The table below holds calculated values of change in volume per atom and distance to the site's neighbours for 17 vanadium-doped crystals. All of them come from PBE+D3(BJ) runs in VASP.

\begin{tabular}{lrrrr}
\hline
crystal & crystal structure & defect & change in volume (\%) & mean distance to neighbours (Å) \\
\hline
ZrSe2 & CdI2 type & V-doped, cell of 27 atoms & -3.759 & 2.5728 \\
ZrHf3Se8 & P2/m & V-doped, cell of 24 atoms & -3.073 & 2.5599 \\
PtSnSe2S2 & P3m1 & V-doped, cell of 24 atoms & -2.720 & 2.4649 \\
HfSnSe2S2 & P3m1 & V-doped, cell of 24 atoms & -2.280 & 2.4696 \\
WMo2S6 & Cm & V-doped, cell of 27 atoms & -1.532 & 2.3473 \\
TaWSe2S2 & P3m1 & V-doped, cell of 24 atoms & -1.240 & 2.4508 \\
WS2 & P6\_3/mmc & V-doped, +2.4\% biaxial strain in the (0001) plane, cell of 24 atoms & -1.115 & 2.3713 \\
Hf2TiS6 & C2/m & V-doped, cell of 36 atoms & -0.823 & 2.4007 \\
W2Se3S & P3m1 & V-doped, cell of 24 atoms & -0.818 & 2.4255 \\
Mo2Se3S & P3m1 & V-doped, cell of 24 atoms & -0.774 & 2.4716 \\
WSeS & P-6m2 & V-doped, cell of 36 atoms & -0.732 & 2.4686 \\
TaMoS4 & P-6m2 & V-doped, −1.2\% biaxial strain in the (0001) plane, cell of 24 atoms & -0.618 & 2.3552 \\
NbMoSe4 & P-6m2 & V-doped, cell of 24 atoms & -0.596 & 2.4933 \\
W2Mo2Se5S3 & P3m1 & V-doped, cell of 36 atoms & -0.476 & 2.4706 \\
NbWTe2Se2 & P3m1 & V-doped, cell of 24 atoms & -0.282 & 2.5974 \\
TaMoSe2S2 & P-6m2 & V-doped, cell of 24 atoms & -0.227 & 2.4818 \\
NbWSe2S2 & P3m1 & V-doped, cell of 24 atoms & -0.198 & 2.4381 \\
\hline
\end{tabular}

The distance to the site's neighbours and the change in volume per atom show no clear relation in this table. V-doped WMo2S6 shows the smallest distance to the site's neighbours, 2.3473 Å, and V-doped NbWTe2Se2 the largest, 2.5974 Å.

V-doped HfSnSe2S2 and V-doped W2Mo2Se5S3 have nearly the same distance to the site's neighbours (2.4696 Å and 2.4706 Å) but clearly different changes in volume per atom (-2.280 % and -0.476 %). The 13 crystals that contain sulfur have a mean distance to the site's neighbours of 2.4320 Å, the others one of 2.5558 Å.